Listed here are 11 single layers together with their energy above the bulk and minimum direct gap, each calculated with r2SCAN+D3(BJ) in GPAW.

| crystal | energy above the bulk (J/m²) | minimum direct gap (eV) |
|---|---|---|
| HgPbSe2 | 0.288 | 0.7 |
| PtSn2Se5S | 0.298 | 1.9 |
| Hf2Sn2Se5S3 | 0.306 | 1.6 |
| GeSnSe4 | 0.306 | 0.7 |
| GaSb3Te2Se4 | 0.320 | 0.7 |
| SiP2 | 0.324 | 1.7 |
| ZrHf3Se8 | 0.341 | 0.9 |
| Sb4Te2Se3S | 0.346 | 1.1 |
| ScSb3Te2Se4 | 0.361 | 1.3 |
| TiS3 | 0.406 | 0.5 |
| WMo2Se3S3 | 0.430 | 1.7 |

The largest minimum direct gap in the table belongs to PtSn2Se5S, at 1.9 eV. The smallest belongs to TiS3, at 0.5 eV. The minimum direct gap and the energy above the bulk do not appear to be related in any clear way here.